## Calculated formation energy and maximum zone-centre phonon frequency without LO shift of crystals that contain aluminium

The table below lists the formation energy and maximum zone-centre phonon frequency without LO shift of 8 crystals that contain aluminium, calculated with PET-MAD-S 1.6 in UPET.

| crystal | formation energy (eV/atom) | max. phonon at Γ, no LO shift (cm⁻¹) |
|---|---|---|
| Al2Ga3Sb3As2 (R3m) | -0.3524 | 362 |
| Ti2Al12WMo (I4/mmm) | -0.3635 | 419 |
| Al5Sb2As2P (R3m) | -0.4401 | 423 |
| Ba3Al2In2 (Immm) | -0.4512 | 302 |
| ScAlIn4N6 (Cm) | -0.6296 | 668 |
| Al2GaIn2N5 (R3m) | -0.7272 | 800 |
| Sc3AlIn2N6 (C2/m) | -1.2756 | 680 |
| AlGaCu6F12 (R-3m) | -1.8944 | 606 |

The highest formation energy in the table belongs to Al2Ga3Sb3As2 (-0.3524 eV/atom), the lowest to AlGaCu6F12 (-1.8944 eV/atom). The formation energy and the maximum zone-centre phonon frequency without LO shift tend to move in opposite directions: where the formation energy is higher, the maximum zone-centre phonon frequency without LO shift is mostly lower. The comparison of Ti2Al12WMo with Ba3Al2In2 departs from the trend: the formation energy is -0.3635 eV/atom for Ti2Al12WMo and -0.4512 eV/atom for Ba3Al2In2, but the maximum zone-centre phonon frequency without LO shift is 419 cm⁻¹ and 302 cm⁻¹, so Ti2Al12WMo has the higher value. A further exception is Al2GaIn2N5 against AlGaCu6F12: its formation energy is higher (-0.7272 eV/atom against -1.8944 eV/atom), yet its maximum zone-centre phonon frequency without LO shift is higher (800 cm⁻¹ against 606 cm⁻¹).